**Calculated mean nearest-neighbour distance and minimum direct gap for crystals of space group P3m1 that contain selenium**

The table lists the mean nearest-neighbour distance and minimum direct gap of 14 crystals of space group P3m1 that contain selenium, calculated with AM05 in VASP. No calculation is needed for the mean atomic mass, which the formula fixes.

| crystal | mean nearest-neighbour distance (Å) | mean atomic mass (u) | minimum direct gap (eV) |
|---|---|---|---|
| Mg6TeSeS4 | 2.49 | 40.05 | 1.271 |
| Zn2SeS | 2.36 | 60.45 | 1.548 |
| Zn6TeSeS4 | 2.36 | 60.59 | 0.253 |
| MgZnSe2 | 2.48 | 61.91 | 1.637 |
| Zn3Se2S | 2.38 | 64.36 | 1.407 |
| Ge3TeSeS | 2.68 | 76.09 | 0.405 |
| Cd6SeS5 | 2.55 | 76.14 | 0.825 |
| Cd3Se2S | 2.59 | 87.87 | 0.629 |
| BaZnSe2 | 2.62 | 90.16 | 1.073 |
| MgHgSe2 | 2.61 | 95.71 | 0.302 |
| Cd2TeSe | 2.70 | 107.85 | 0.229 |
| CdPb2SeS2 | 2.86 | 111.65 | 0.600 |
| Cd3Te2Se | 2.73 | 111.90 | 0.309 |
| Pb3TeSeS | 3.05 | 143.37 | 0.454 |

As the mean atomic mass rises, the mean nearest-neighbour distance mostly rises too, though not in every case. Compare Zn6TeSeS4 and Mg6TeSeS4: Zn6TeSeS4 has the higher mean atomic mass, 60.59 u against 40.05 u, yet its mean nearest-neighbour distance of 2.36 Å is smaller than the 2.49 Å found for Mg6TeSeS4.